Using UPET 0.3.1 with PET-OMAD-S, I obtained the mean nearest-neighbour distances of 15 crystals of space group C2/c, listed in the table below. I derived the mean atomic mass from the chemical formula, not from the calculations.

| crystal | mean atomic mass (u) | mean nearest-neighbour distance (Å) |
|---|---|---|
| CO2 | 14.67 | 1.37 |
| SrSe2C2N2 | 42.51 | 1.56 |
| Al2O3 | 20.39 | 1.79 |
| Ga2O3 | 37.49 | 1.86 |
| VAg3O4 | 54.82 | 1.90 |
| LiZn2O3 | 30.95 | 2.05 |
| KNaTiO3 | 26.33 | 2.07 |
| In2O3 | 55.53 | 2.09 |
| Hf4CN3 | 96.00 | 2.25 |
| SiGe | 50.36 | 2.37 |
| HfSnS4 | 70.91 | 2.47 |
| ScBiS2 | 79.51 | 2.59 |
| MgZn2 | 51.69 | 2.75 |
| AuPt3 | 195.55 | 2.76 |
| MgAg2 | 80.02 | 2.84 |

The smallest mean nearest-neighbour distance in this set is that of CO2 (1.37 Å), and the largest is that of MgAg2 (2.84 Å). Crystals with a larger mean nearest-neighbour distance tend to have a higher mean atomic mass as well, although the trend is not without exceptions. For MgZn2 and Hf4CN3, the trend is reversed: MgZn2 has the larger mean nearest-neighbour distance of the two (2.75 Å and 2.25 Å), but the mean atomic mass of MgZn2 (51.69 u) is lower than that of Hf4CN3 (96.00 u). The mean nearest-neighbour distance increases monotonically along Al2O3 1.79 Å, Ga2O3 1.86 Å, In2O3 2.09 Å, where only one element changes down a group.